Single layers that contain sulfur: calculated mean nearest-neighbour distance and net spin moment per atom

Calculations with r2SCAN, run in GPAW, gave the mean nearest-neighbour distance and net spin moment per atom of 8 single layers that contain sulfur, which are listed in the table.

| crystal | mean nearest-neighbour distance (Å) | net moment per atom (μB) |
|---|---|---|
| HfVSe2S2 | 2.4851 | 0.18 |
| HfVTeSeS2 | 2.5252 | 0.20 |
| HfVTe2S2 | 2.5681 | 0.21 |
| VS2 | 2.3652 | 0.33 |
| VSeS | 2.4070 | 0.33 |
| CrPS4 | 2.1075 | 0.50 |
| Cr2AsPS8 | 2.1609 | 0.50 |
| CrSBr | 2.4344 | 1.00 |

CrSBr gave the largest net spin moment per atom of all the crystals listed (1.00 μB), and HfVSe2S2 gave the smallest net spin moment per atom (0.18 μB). A larger net spin moment per atom tended to go with a smaller mean nearest-neighbour distance in this set. Against this tendency, HfVTe2S2 had a larger net spin moment per atom than HfVSe2S2 (0.21 μB against 0.18 μB) but a mean nearest-neighbour distance that was larger (2.5681 Å against 2.4851 Å). A mean net spin moment per atom of 0.25 μB was found for the 5 crystals that contain vanadium, and one of 0.67 μB for all others.